## Table of density and volume per atom for crystals of space group P4/nmm that contain nickel

This table holds density and volume per atom for 7 crystals of space group P4/nmm that contain nickel. The values come from EAM calculations in LAMMPS 22 Jul 2025.

| crystal | density (g/cm³) | volume per atom (Å³) |
|---|---|---|
| NiCu | 8.844 | 11.475 |
| CoNiPt | 14.398 | 12.022 |
| NiPd | 10.524 | 13.027 |
| CoNiPt4 | 18.378 | 13.523 |
| CoNiPd4 | 10.973 | 13.703 |
| Ti2NiCu | 6.226 | 14.535 |
| Ta4CoNi | 13.862 | 16.799 |

No clear trend links density and volume per atom across these crystals. Density is the mean atomic mass divided by the volume per atom. With mass in u and volume in Å³, multiplying by 1.6605 gives g/cm³. Ta4CoNi has the largest volume per atom in the table (16.799 Å³), and NiCu has the smallest (11.475 Å³).